We start with a table of 16 crystals that contain tungsten. Its columns show the maximum zone-centre phonon frequency without LO shift, mean nearest-neighbour distance and density, each calculated with VASP 6.6.1 at the LDA level.

```
crystal   structure  max. phonon at Γ, no LO shift (cm⁻¹)  mean nearest-neighbour distance (Å)  density (g/cm³)
Ta2W      CdI2 type                                170.98                                2.766           18.217
NiW3          Fm-3m                                193.38                                2.650           17.684
RhW          P4/mmm                                185.04                                2.708           16.786
RhW         WC type                                187.99                                2.702           16.689
TiTaW2         Cmm2                                229.14                                2.701           15.566
HfCrW2N2       P4mm                                653.71                                2.093           15.130
VW             Cmmm                                288.44                                2.600           13.883
AlCo2W       P4/mmm                                367.06                                2.456           11.701
WO2          rutile                                771.15                                1.958           11.026
TiWC2          R-3m                                731.82                                2.142           10.746
WMoSe4        P-6m2                                354.71                                2.512            8.432
CrWSi4         Cmmm                                469.74                                2.520            7.732
WMo2Si6        C222                                422.67                                2.544            7.647
Al5AgWMo     P4/mmm                                360.64                                2.697            7.260
Al4CuW       I4/mmm                                420.41                                2.564            5.735
TiWO5          I4mm                               1044.97                                1.840            4.328
```

The maximum zone-centre phonon frequency without LO shift ranges from 170.98 cm⁻¹ for Ta2W up to 1044.97 cm⁻¹ for TiWO5. In most cases, a crystal whose maximum zone-centre phonon frequency without LO shift is higher has a smaller mean nearest-neighbour distance. Compare Al4CuW with WMoSe4. Although Al4CuW has the higher maximum zone-centre phonon frequency without LO shift of the two (420.41 cm⁻¹ and 354.71 cm⁻¹), its mean nearest-neighbour distance of 2.564 Å is larger than the 2.512 Å of WMoSe4. Averaged over the 3 crystals that contain titanium, the maximum zone-centre phonon frequency without LO shift is 668.64 cm⁻¹, compared with 372.76 cm⁻¹ for the remaining crystals.